Maximum zone-centre phonon frequency without LO shift, formation energy and minimum optical phonon frequency of crystals of space group P4/mmm: calculated values

The table lists the maximum zone-centre phonon frequency without LO shift, formation energy and minimum optical phonon frequency of 13 crystals of space group P4/mmm, as calculated with PBE in the unnamed code. It should be kept in mind that the mean atomic mass is given by the formula alone.

| crystal | max. phonon at Γ, no LO shift (cm⁻¹) | formation energy (eV/atom) | min. optical phonon at Γ (cm⁻¹) | mean atomic mass (u) |
|---|---|---|---|---|
| Sr2LaNbO6 | 759.88 | -2.681 | -291 | 50 |
| K2TaNbO6 | 785.80 | -2.584 | -216 | 45 |
| La2AlBiO6 | 761.63 | -2.301 | -258 | 61 |
| Ta3NbO8 | 565.50 | -2.292 | -168 | 64 |
| Li2TiMoO6 | 822.65 | -2.227 | -317 | 25 |
| Ti2SnPb3O9 | 725.37 | -1.949 | -210 | 65 |
| TiAlRh2 | 300.39 | -0.925 | 106 | 70 |
| CoIrSi4 | 392.26 | -0.472 | 130 | 61 |
| ZnCdPt2 | 200.08 | -0.446 | 70 | 142 |
| GaInTeSe | 153.12 | -0.282 | -81 | 98 |
| CoMoSi2 | 402.88 | -0.267 | 73 | 53 |
| Mn2HgSi | 339.50 | 0.060 | 77 | 85 |
| HfTi3 | 216.83 | 0.087 | 97 | 81 |

Crystals with a higher minimum optical phonon frequency tend to have a lower maximum zone-centre phonon frequency without LO shift. One exception is given by CoIrSi4, whose minimum optical phonon frequency (130 cm⁻¹) is higher than that of GaInTeSe (-81 cm⁻¹) while its maximum zone-centre phonon frequency without LO shift (392.26 cm⁻¹) is higher than that of GaInTeSe (153.12 cm⁻¹). The minimum optical phonon frequency ranges from -317 cm⁻¹ for Li2TiMoO6 to 130 cm⁻¹ for CoIrSi4. The phonon frequencies are tabulated with imaginary frequencies given a negative sign. An imaginary frequency signals that the structure, as set up, is not stable. It is not shown by calculations of this kind whether all of these crystals can be made, and some of them exist only on paper.